For 9 crystals that contain molybdenum, density and mean nearest-neighbour distance were calculated with LDA, using GPAW. The results are tabulated below.

```
crystal,density (g/cm³),mean nearest-neighbour distance (Å)
MoH6 (Im-3m),3.72,1.01
KMo3S3 (P6_3/m),5.14,2.56
MoB3 (R-3m),6.03,1.85
NbMoTeSe3 (P3m1),7.30,2.57
MoSiGe (Pmn2_1),7.54,2.52
MoTeSe (R3m),7.83,2.57
WMoSe4 (Pmn2_1),8.34,2.51
TaMo3 (Fm-3m),12.60,2.72
NbAgIrMo (Pmm2),13.39,2.75
```

The highest density in the table belongs to NbAgIrMo (13.39 g/cm³), the lowest to MoH6 (3.72 g/cm³). A higher density generally goes with a larger mean nearest-neighbour distance, though not in every case. The tendency does not hold for WMoSe4 and NbMoTeSe3. Despite a higher density (8.34 g/cm³ against 7.30 g/cm³), WMoSe4 has a smaller mean nearest-neighbour distance, 2.51 Å against 2.57 Å.